**Effective electron mass and band gap of selected crystals that contain calcium**

The table lists the effective electron mass and band gap of 7 crystals that contain calcium, calculated with mBJ in VASP. All structures were first relaxed using r2SCAN. The mean atomic mass column is obtained from the formula, not from the calculations.

| crystal | structure | electron mass (mₑ) | mean atomic mass (u) | band gap (eV) |
|---|---|---|---|---|
| CaCl2 | Pnnm | 1.13 | 36.99 | 6.7 |
| CaHfAl2O6 | I-42m | 1.09 | 36.85 | 4.7 |
| Ca10ZnCdO12 | C2/m | 0.63 | 32.11 | 5.2 |
| CaMgHN | I-4m2 | 0.58 | 19.85 | 2.4 |
| CaAgAuSiS4 | C2 | 0.40 | 62.66 | 1.7 |
| CaCdSn2O6 | R3 | 0.37 | 48.59 | 3.7 |
| SrCaSn2O6 | P4/mmm | 0.29 | 46.11 | 3.4 |

The effective electron mass and the band gap tend to rise together. The tendency does not hold for CaMgHN and CaCdSn2O6. Although CaMgHN has the larger effective electron mass of the two (0.58 mₑ, 0.37 mₑ), its band gap of 2.4 eV is smaller than the 3.7 eV of CaCdSn2O6. CaCl2 has the largest effective electron mass in the table (1.13 mₑ) and SrCaSn2O6 the smallest (0.29 mₑ).